Computed lattice parameter a and shear modulus across crystals of space group Cmm2

The table lists the lattice parameter a and shear modulus of 6 crystals of space group Cmm2, calculated with LDA in the unnamed code.

```
crystal      a (Å)  shear modulus (GPa)
ZnCd3Te2Se2   8.61                 17.9
Ga2In2SbP3    8.10                 35.7
ZrSiGe2O8     6.20                131.5
HfSiGe2O8     6.20                137.6
SiGe2SnO8     6.18                137.9
WSiGe2O8      6.12                139.9
```

Of all entries, WSiGe2O8 reaches the highest shear modulus (139.9 GPa) and ZnCd3Te2Se2 the lowest (17.9 GPa). Crystals with a higher shear modulus mostly have a smaller lattice parameter a.